The table lists the minimum optical phonon frequency, lattice parameter a and maximum zone-centre phonon frequency without LO shift of 18 crystals of space group Pmmm that contain silicon, calculated with PBEsol in the unnamed code.

```
crystal     min. optical phonon at Γ (cm⁻¹)  a (Å)  max. phonon at Γ, no LO shift (cm⁻¹)
Si3GeO8                               191.8  2.729                                911.93
Ti3MoSi4                               68.0  3.492                                407.23
TiIrSi2                                64.8  3.500                                404.15
Co2PtRuSi8                             80.2  3.792                                403.73
TiTaSi2                               -51.0  3.545                                399.28
Ti3NbSi4                               29.0  3.552                                398.17
ZrTi3Si4                               73.1  3.711                                387.67
Ti8Si7Ge                               91.0  3.618                                383.27
TiPtSi2                                51.5  3.489                                375.58
ZrTiSi2                                61.1  3.760                                373.62
Hf2TiNbSi4                             58.9  3.707                                370.45
HfCoSi2                               -49.1  3.731                                368.98
Hf2TaNbSi4                             42.9  3.689                                366.18
Ta2SiGe                               -88.9  3.526                                360.12
HfTiSi2                                76.1  3.738                                359.78
TiPdSi2                                91.3  3.496                                357.88
Zr2SiGe                                89.6  3.817                                328.16
Ti2CdSi                               116.9  2.867                                313.44
```

Zr2SiGe has the largest lattice parameter a in the table, 3.817 Å, and Si3GeO8 the smallest, 2.729 Å. In this table, the lattice parameter a and the maximum zone-centre phonon frequency without LO shift show no clear relation.

Negative entries in the phonon frequency table represent imaginary frequencies. Where these occur, the structure is dynamically unstable as given.